The table lists volume per atom, lattice parameter c and density for 10 crystals of space group Immm that contain tungsten. All values were calculated with PET-OMAD-S in UPET.

```
crystal  volume per atom (Å³)   c (Å)  density (g/cm³)
WSi3O8                   8.78  6.1904            6.242
WGe3O8                  10.12  6.3850            7.244
W3SiO8                  10.13  6.6313            9.663
WSn3O8                  12.30  6.7506            7.512
NiW2B2                  10.18  7.0461           14.622
FeW2B2                  10.12  7.0755           14.602
AlW3                    15.37  8.7644           15.629
NbW2C3                  10.52  9.2498           13.064
VW2Si6                  13.10  9.5316            8.269
W2MoSi6                 13.34  9.5981            8.740
```

- For lattice parameter c, the top value is 9.5981 Å, for W2MoSi6. The bottom value is 6.1904 Å, for WSi3O8.
- A larger lattice parameter c mostly goes with a larger volume per atom in this table.
- An example that breaks the trend is FeW2B2, whose lattice parameter c of 7.0755 Å is larger than the 6.7506 Å of WSn3O8, but whose volume per atom of 10.12 Å³ is smaller than the 12.30 Å³ of WSn3O8.
- A further case runs against the trend. VW2Si6 has a larger lattice parameter c than AlW3 (9.5316 Å and 8.7644 Å). Even so, the volume per atom of VW2Si6 is smaller than that of AlW3 (13.10 Å³ and 15.37 Å³).
- Mean lattice parameter c: 6.4893 Å for the 4 crystals that contain oxygen, 8.5442 Å for the rest.